# Iron-doped crystals: density of states near the Fermi level and change in volume per atom

Below are the density of states near the Fermi level and change in volume per atom of 14 iron-doped crystals. We calculated them with r2SCAN, using VASP 6.6.1.

| crystal | crystal structure | defect | DOS within 0.4 eV of the Fermi level (states/eV per atom) | change in volume (%) |
|---|---|---|---|---|
| NiPtSi2 | P4mm | Fe-doped, cell of 32 atoms | 0.190 | −1.962 |
| TiH | rock salt | Fe-doped, cell of 32 atoms | 0.694 | −1.755 |
| Nb | bcc | Fe-doped, cell of 32 atoms | 1.277 | −1.408 |
| Re2C | P6_3/mmc | Fe-doped, cell of 24 atoms | 0.287 | −1.301 |
| WSi2 | I4/mmm | Fe-doped, cell of 27 atoms | 0.115 | −0.891 |
| W3MoSi8 | Cmmm | Fe-doped, cell of 36 atoms | 0.105 | −0.680 |
| Al2Cu | P-3m1 | Fe-doped, cell of 27 atoms | 0.276 | −0.444 |
| PtIrMo6 | Pm-3 | Fe-doped, cell of 32 atoms | 0.939 | −0.439 |
| Cr23C6 | Fm-3m | Fe-doped, cell of 29 atoms | 0.770 | −0.319 |
| Zr2Rh | I4/mcm | Fe-doped, cell of 24 atoms | 1.125 | −0.266 |
| Co2NiS4 | spinel | Fe-doped, cell of 28 atoms | 0.568 | −0.093 |
| Ta2Ni | I4/mcm | Fe-doped, cell of 24 atoms | 0.862 | −0.085 |
| TiCrN2 | P4/mmm | Fe-doped, cell of 32 atoms | 0.293 | 0.029 |
| TaCo6W | P4/mmm | Fe-doped, cell of 32 atoms | 0.669 | 0.753 |

The change in volume per atom ranges from −1.962 % for Fe-doped NiPtSi2 to 0.753 % for Fe-doped TaCo6W. Do not look for a pattern between change in volume per atom and density of states near the Fermi level here. The table shows none. Compare Fe-doped Al2Cu and Fe-doped PtIrMo6. The change in volume per atom is nearly equal, −0.444 % against −0.439 %, but the density of states near the Fermi level is not: 0.276 states/eV per atom for Fe-doped Al2Cu, 0.939 states/eV per atom for Fe-doped PtIrMo6.